# Crystals of space group Pna2_1 that contain nitrogen and their lattice parameter c, lattice parameter b and volume per atom

Each of the 9 crystals of space group Pna2_1 that contain nitrogen below appears with its lattice parameter c, lattice parameter b and volume per atom, computed with PBEsol in the unnamed plane-wave code.

| crystal | c (Å) | b (Å) | volume per atom (Å³) |
|---|---|---|---|
| CdGeN2 | 5.4239 | 6.8500 | 13.04 |
| InAlN2 | 5.3619 | 6.6351 | 12.71 |
| ScAlN2 | 4.7914 | 6.8480 | 11.90 |
| MgGeN2 | 5.1770 | 6.6246 | 11.79 |
| CdSiN2 | 5.2512 | 6.6715 | 11.78 |
| MgSiN2 | 4.9938 | 6.4716 | 10.66 |
| MnSiN2 | 5.0804 | 6.3335 | 10.38 |
| ZnSiN2 | 5.0246 | 6.2352 | 10.25 |
| BeSiN2 | 4.6729 | 5.7404 | 8.34 |

Of all entries, CdGeN2 has the largest lattice parameter b (6.8500 Å) and BeSiN2 the smallest (5.7404 Å). Crystals with a larger volume per atom mostly have a larger lattice parameter b as well. For InAlN2 and ScAlN2, the tendency is reversed. Although InAlN2 has the larger volume per atom (12.71 Å³ against 11.90 Å³), its lattice parameter b of 6.6351 Å is smaller than that of ScAlN2, 6.8480 Å. Taking only the 5 crystals that contain silicon, the mean lattice parameter b comes to 6.2904 Å. The remaining crystals give 6.7394 Å.